This section reports calculated lattice parameter a and formation energy for 10 crystals of space group P-4m2 that contain sulfur. All values were obtained with MACE-MPA-0 as implemented in MACE.

```
crystal      a (Å)  formation energy (eV/atom)
ZrHf2NbS8   4.3678                      -1.126
Hf3SnS8     4.3725                      -1.029
ZrHfS4      4.4007                      -1.304
ZrTiS4      4.3086                      -1.119
HfSnS4      4.3488                      -0.742
Zr2HfVS8    4.3530                      -1.089
Cu2SO       3.1283                      -0.378
Zr3HfS8     4.4131                      -1.305
Zr2HfTiS8   4.3576                      -1.210
Zn3CdTe2S2  4.1821                      -0.568
```

The lattice parameter a ranges from 3.1283 Å for Cu2SO to 4.4131 Å for Zr3HfS8. There is a general tendency for the lattice parameter a to be smaller in crystals with a higher formation energy. The tendency does not hold for Hf3SnS8 and ZrTiS4: with -1.029 eV/atom the formation energy of Hf3SnS8 is higher than the -1.119 eV/atom of ZrTiS4, while the lattice parameter a of Hf3SnS8, 4.3725 Å, is larger than that of ZrTiS4, 4.3086 Å. For the 7 crystals that contain hafnium, the lattice parameter a averages 4.3734 Å. The corresponding figure for the other crystals is 3.8730 Å.

The calculations give no indication of whether each of these crystals can be produced. Some of them have so far been described only in theory.